A survey of crystals of four elements by calculated minimum direct gap and transverse speed of sound

For 9 crystals of four elements, the minimum direct gap and transverse speed of sound listed here were calculated with PBEsol, using GPAW.

```
crystal             minimum direct gap (eV)  transverse speed of sound (km/s)
MgScSe2I (P2/m)                       1.171                               1.8
MgZnAsI (P3m1)                        0.393                               1.5
Li3NbTe2S2 (Cmm2)                     1.181                               1.3
Mg2Hg2SeS3 (P3m1)                     0.182                               1.7
ZnAlGaSe4 (I-4)                       1.905                               2.3
Hf2GeSnO8 (Cmm2)                      2.439                               3.6
GePbB2O6 (R-3)                        4.218                               3.1
Al2InSbP2 (Cm)                        1.029                               3.0
Mg2AlAgSe4 (I-42m)                    1.728                               2.0
```

Of the crystals listed, Hf2GeSnO8 has the highest transverse speed of sound, 3.6 km/s, and Li3NbTe2S2 the lowest, 1.3 km/s. A higher transverse speed of sound is, for the most part, accompanied by a larger minimum direct gap.

Against this tendency, Mg2Hg2SeS3 has a higher transverse speed of sound than Li3NbTe2S2 (1.7 km/s against 1.3 km/s) but a smaller minimum direct gap (0.182 eV against 1.181 eV). Al2InSbP2 and Mg2AlAgSe4 likewise run against the tendency, since Al2InSbP2 combines a higher transverse speed of sound (3.0 km/s versus 2.0 km/s for Mg2AlAgSe4) with a minimum direct gap of 1.029 eV, which is smaller than the 1.728 eV found for Mg2AlAgSe4. Among the 4 crystals that contain magnesium, the mean transverse speed of sound is 1.8 km/s, compared with 2.7 km/s for the remaining ones.